Calculated Debye temperature and Poisson's ratio of crystals of three elements

The table lists the Debye temperature and Poisson's ratio of 9 crystals of three elements, calculated with MACE-MPA-0+D3(BJ) in MACE.

```
crystal,elastic Debye temperature (K),Poisson's ratio
ScAl5N6 (R32),837,0.28
ScGaO3 (R-3),590,0.32
YAlO3 (C2/m),585,0.30
ScGa3O6 (R32),575,0.32
Sc3AlO6 (Cm),566,0.33
ScGa2N3 (Imm2),515,0.32
GaInAs2 (P3m1),242,0.31
Rb2MnF6 (Fm-3m),224,0.26
GaInSb2 (P-4m2),202,0.32
```

The Poisson's ratio and the Debye temperature appear unrelated across these crystals.